# Crystals that contain aluminium, with calculated volume per atom and product of resistivity and mean free path

Values of volume per atom and product of resistivity and mean free path for 6 crystals that contain aluminium. They were calculated in VASP 6.6.1 with PW91.

```
crystal,structure,volume per atom (Å³),resistivity × mean free path (×10⁻¹⁶ Ω m²)
AlRu,CsCl type,13.59,5.64
AlFe,CsCl type,11.86,6.12
AlNi,CsCl type,12.09,7.36
TiAl2Rh,P4/mmm,15.00,10.33
TaAl2Rh,P4/mmm,15.44,11.27
LiAl,Fd-3m,16.13,33.16
```

Product of resistivity and mean free path and volume per atom tend to rise together. Where the product of resistivity and mean free path is larger, the volume per atom is mostly larger. AlFe goes against this: its product of resistivity and mean free path is larger than that of AlRu (6.12 ×10⁻¹⁶ Ω m² against 5.64 ×10⁻¹⁶ Ω m²), yet its volume per atom is smaller (11.86 Å³ against 13.59 Å³). The volume per atom of LiAl is 16.13 Å³, the largest here. The volume per atom of AlFe is 11.86 Å³, the smallest here.